The linear thermal expansion coefficient at 300 K, Grüneisen parameter, Debye temperature and formation energy of 13 crystals of space group Pm-3m were calculated with PET-OMAD-S in UPET and are gathered in the table that follows.

```
crystal   linear thermal expansion at 300 K (×10⁻⁶/K)  Grüneisen parameter at 300 K  elastic Debye temperature (K)  formation energy (eV/atom)
Ti3AlB                                              7                          1.27                         619.74                      -0.399
YRh3C                                               8                          1.96                         396.81                      -0.536
Sc3PbB                                             10                          1.33                         410.67                      -0.554
Lu3InC                                              9                          1.28                         300.59                      -0.572
ZrTa3C4                                             6                          1.79                         523.07                      -0.773
ZrTi3C4                                             5                          1.26                         764.67                      -0.848
Mg3PbSe4                                           24                          2.22                         286.06                      -0.982
YSc3Sb4                                            10                          1.28                         278.65                      -1.020
Sc4Sb3P                                            16                          2.11                         320.26                      -1.046
La4SbP3                                            12                          1.86                         194.10                      -1.257
La4As3P                                             6                          0.94                         188.31                      -1.390
Na4I3Br                                            51                          2.02                         168.85                      -1.434
Ba3SrCl8                                           23                          1.71                         182.32                      -2.592
```

On the whole, the linear thermal expansion coefficient at 300 K follows the Grüneisen parameter. Where the Grüneisen parameter is larger, the linear thermal expansion coefficient at 300 K is usually larger too. Compare ZrTa3C4 with Lu3InC. The former has the larger Grüneisen parameter, 1.79 against 1.28, but its linear thermal expansion coefficient at 300 K is smaller, 6 ×10⁻⁶/K against 9 ×10⁻⁶/K. YRh3C and Ba3SrCl8 likewise run against the tendency, since YRh3C combines the larger Grüneisen parameter of the two, 1.96 versus 1.71, with a linear thermal expansion coefficient at 300 K of 8 ×10⁻⁶/K that is smaller than the 23 ×10⁻⁶/K found for Ba3SrCl8. The largest linear thermal expansion coefficient at 300 K in the set belongs to Na4I3Br (51 ×10⁻⁶/K), and the smallest belongs to ZrTi3C4 (5 ×10⁻⁶/K).